### Crystals of space group P3m1 that contain sulfur: density and lattice parameter a

Listed here are 10 crystals of space group P3m1 that contain sulfur together with their density and lattice parameter a, each value having been calculated at the PBE+D3(BJ) level in GPAW.

| crystal | density (g/cm³) | a (Å) |
|---|---|---|
| Pt2Te2SeS | 10.043 | 3.879 |
| HfWSe3S | 8.262 | 3.414 |
| HfTeS | 7.441 | 3.738 |
| TaMo2Se3S3 | 6.954 | 3.270 |
| TiMoTe3S | 6.739 | 3.493 |
| NbW2MoS8 | 6.386 | 3.187 |
| Zr2Hf2Se5S3 | 6.126 | 3.685 |
| Nb3WSeS7 | 5.676 | 3.275 |
| ZrReMo2S8 | 5.514 | 3.259 |
| In2CdAg2S5 | 4.677 | 4.085 |

Within this set, the lattice parameter a does not follow the density in any recognizable way. The extremes of the lattice parameter a in this set are In2CdAg2S5, at 4.085 Å, and NbW2MoS8, at 3.187 Å, the former being the largest and the latter the smallest.